### Calculated transverse speed of sound and volume per atom of crystals that contain oxygen

The table below lists the transverse speed of sound and volume per atom of 15 crystals that contain oxygen, calculated with SevenNet-0 in SevenNet 0.13.0.

| crystal | structure | transverse speed of sound (km/s) | volume per atom (Å³) |
|---|---|---|---|
| HfSi2GeO8 | C2/m | 4.582 | 9.545 |
| LuAl2GaO6 | R3 | 3.608 | 10.188 |
| SiGeSn2O8 | P2 | 3.963 | 10.405 |
| ZrHfTa2O8 | Pm | 2.431 | 11.595 |
| LaTaSi2O8 | I-4m2 | 3.230 | 12.051 |
| AlIn3O6 | R32 | 3.090 | 12.060 |
| Zr2CO | P6_3/mmc | 3.302 | 12.822 |
| LaLuTa2O8 | C2 | 2.576 | 13.037 |
| NaSn2HO5 | Cm | 2.267 | 13.724 |
| SrHf2Si6PbO18 | P312 | 3.152 | 14.027 |
| MgCdO2 | P-4m2 | 2.497 | 14.549 |
| Ca2ZnO3 | P-6m2 | 2.987 | 15.142 |
| ZrSeO | P4/nmm | 2.763 | 15.377 |
| CaCdH2Cl2O2 | P3m1 | 1.874 | 16.441 |
| MgHg7O8 | P3m1 | 1.137 | 17.602 |

The volume per atom ranges from 9.545 Å³ for HfSi2GeO8 up to 17.602 Å³ for MgHg7O8. As a rule, the larger the volume per atom, the lower the transverse speed of sound, though not without exceptions. ZrHfTa2O8 and SrHf2Si6PbO18 break the rule: SrHf2Si6PbO18 has a larger volume per atom (14.027 Å³ against 11.595 Å³) and still a higher transverse speed of sound (3.152 km/s against 2.431 km/s). Averaged over the 4 crystals that contain silicon, the volume per atom is 11.507 Å³. The remaining crystals average 13.867 Å³.

Some of these crystals exist only on paper, and calculations like these do not show which of them can be made.